Listed below are the calculated volume per atom, formation energy, minimum optical phonon frequency and maximum zone-centre phonon frequency without LO shift of 10 crystals of space group C2/m that contain tin. All values come from PET-OMat-S calculations carried out in UPET.

| crystal | volume per atom (Å³) | formation energy (eV/atom) | min. optical phonon at Γ (cm⁻¹) | max. phonon at Γ, no LO shift (cm⁻¹) |
|---|---|---|---|---|
| MgCo2Sn2S2 | 17.8 | -0.241 | -48.00 | 462 |
| Zr5SnN6 | 12.8 | -1.310 | 86.81 | 461 |
| Ge3Sn | 27.1 | 0.055 | 58.29 | 259 |
| SrAg2SnS4 | 22.4 | -0.633 | 45.82 | 252 |
| Ni3Sn4 | 18.2 | -0.233 | 92.68 | 237 |
| Na2CdSnSe4 | 25.1 | -0.709 | 58.98 | 195 |
| AuPd3Sn4 | 21.4 | -0.427 | 51.38 | 188 |
| Sn7TeSe6 | 28.5 | -0.415 | -37.12 | 141 |
| Sn6Te3Se2S | 29.7 | -0.355 | -47.35 | 134 |
| Sn5Te4Se | 31.8 | -0.321 | -34.60 | 116 |

The maximum zone-centre phonon frequency without LO shift ranges from 116 cm⁻¹ for Sn5Te4Se to 462 cm⁻¹ for MgCo2Sn2S2. On the whole, a higher maximum zone-centre phonon frequency without LO shift goes together with a smaller volume per atom in this table. One exception concerns Ge3Sn and AuPd3Sn4. The maximum zone-centre phonon frequency without LO shift is higher for Ge3Sn (259 cm⁻¹) than for AuPd3Sn4 (188 cm⁻¹), while the volume per atom of Ge3Sn, at 27.1 Å³, is larger than that of AuPd3Sn4, at 21.4 Å³. The mean maximum zone-centre phonon frequency without LO shift is 146 cm⁻¹ for the 4 crystals that contain selenium and 310 cm⁻¹ for the others. Negative values in the phonon table are to be read as imaginary frequencies. Where one occurs, the structure in this form is not stable. Whether all of these crystals can actually be made is not settled by calculations of this kind, and some exist only on paper.